### Films with (001) faces: surface energy and work function

Here we look at 15 films with (001) faces. For each of them the table gives the surface energy and work function, calculated with PBE in CP2K 2026.2.

```
crystal         crystal structure    film  surface energy (J/m²)  work function (eV)
RuO2(001)                  rutile   7.7 Å                    1.7                4.39
LaNiSi2(001)                 Cmcm   4.1 Å                    1.3                3.63
NiB(001)                     Cmcm   7.5 Å                    2.6                5.18
VB(001)                      Cmcm   7.4 Å                    3.9                4.05
WO2(001)                   rutile   6.8 Å                    1.5                4.00
Ir(001)                       fcc   5.8 Å                    2.9                5.37
TiN(001)                rock salt   8.3 Å                    1.3                2.81
PtGe(001)                    Pnma  12.3 Å                    1.1                4.60
Ta2VC3(001)                  Immm  14.0 Å                    3.6                4.08
Zn2As3I(001)                 C2/c   7.7 Å                    0.6                4.70
RuGe(001)                   P2_13   4.9 Å                    1.2                4.68
Ta3Si4Ge2(001)               C222   6.7 Å                    2.4                4.43
CoNiAs2(001)                 Pnnm   7.2 Å                    1.0                4.97
WGe2(001)                  I4/mmm  16.4 Å                    1.5                4.34
PdWSi(001)                   Pnma  11.2 Å                    1.7                4.65
```

Of all the crystals listed, Ir(001) has the largest work function, at 5.37 eV. The smallest work function belongs to TiN(001), at 2.81 eV. No clear connection between the surface energy and the work function can be seen among the crystals listed.